Computed density of states near the Fermi level and degree of spin polarisation near the Fermi level for crystals of three elements

The density of states near the Fermi level and degree of spin polarisation near the Fermi level of 15 crystals of three elements were calculated with HSE06 in the unnamed plane-wave code, and the results are collected in the following table. The mean atomic mass is included for reference. It is derived from the formula rather than from the calculations.

| crystal | mean atomic mass (u) | DOS within 0.2 eV of the Fermi level (states/eV per atom) | degree of spin polarisation (%) |
|---|---|---|---|
| Cr2AlN (P6_3/mmc) | 36 | 0.336 | 1.95 |
| CoNiS2 (R-3m) | 45 | 0.049 | 86.38 |
| Fe2CoSi (F-43m) | 50 | 0.604 | 58.07 |
| Al2CoNi5 (I4/mmm) | 51 | 0.280 | 1.86 |
| Al2Ni5Pd (I4/mmm) | 57 | 0.216 | 9.35 |
| Fe2CoGe (F-43m) | 61 | 0.588 | 60.96 |
| MnCo2Ge (Heusler) | 61 | 0.440 | 23.96 |
| MnNi4Ge3 (Im-3m) | 63 | 0.243 | 3.01 |
| CoNiSe2 (R-3m) | 69 | 0.058 | 77.95 |
| Fe2PtSi (F-43m) | 84 | 0.188 | 30.29 |
| GaFe2Pt (F-43m) | 94 | 0.494 | 49.66 |
| Fe2IrSn (F-43m) | 106 | 0.497 | 42.75 |
| Fe2PtSn (F-43m) | 106 | 0.329 | 27.80 |
| Fe2PtPb (F-43m) | 128 | 0.345 | 23.30 |
| Fe2PdPt5 (I4/mmm) | 149 | 0.392 | 25.23 |

With 86.38 %, CoNiS2 has the highest degree of spin polarisation near the Fermi level of all entries, whereas the degree of spin polarisation near the Fermi level of Al2CoNi5, 1.86 %, is the lowest. Neither a rising nor a falling trend of the degree of spin polarisation near the Fermi level with the density of states near the Fermi level can be identified in these data. The 3 crystals that contain aluminium have a mean degree of spin polarisation near the Fermi level of 4.39 %, compared with 42.45 % for the others.